Results of a calculation of elastic constant C33 and elastic constant C11 for crystals of space group P6_3mc that contain nitrogen

For this numerical experiment the elastic constant C33 and elastic constant C11 of 8 crystals of space group P6_3mc that contain nitrogen were calculated with PBEsol, using the unnamed code, and the results are collected in the following table.

| crystal | C33 (GPa) | C11 (GPa) |
|---|---|---|
| WMo3N4 | 800 | 576.5 |
| AlGa2N3 | 381 | 355.4 |
| AlGaInN3 | 345 | 283.7 |
| Ga2InN3 | 335 | 274.4 |
| AlIn2N3 | 294 | 238.4 |
| CuSeCN | 191 | 53.1 |
| Y2AlN3 | 145 | 180.0 |
| H4NF | 44 | 42.4 |

A general tendency emerges from the data, in that a higher elastic constant C11 is usually found in crystals with a higher elastic constant C33. One pair that departs from this trend is CuSeCN and Y2AlN3. Although the elastic constant C33 of CuSeCN is higher (191 GPa compared with 145 GPa), its elastic constant C11 of 53.1 GPa is lower than the 180.0 GPa found for Y2AlN3. At the upper end of the elastic constant C11 values stands WMo3N4 with 576.5 GPa, and at the lower end stands H4NF with 42.4 GPa.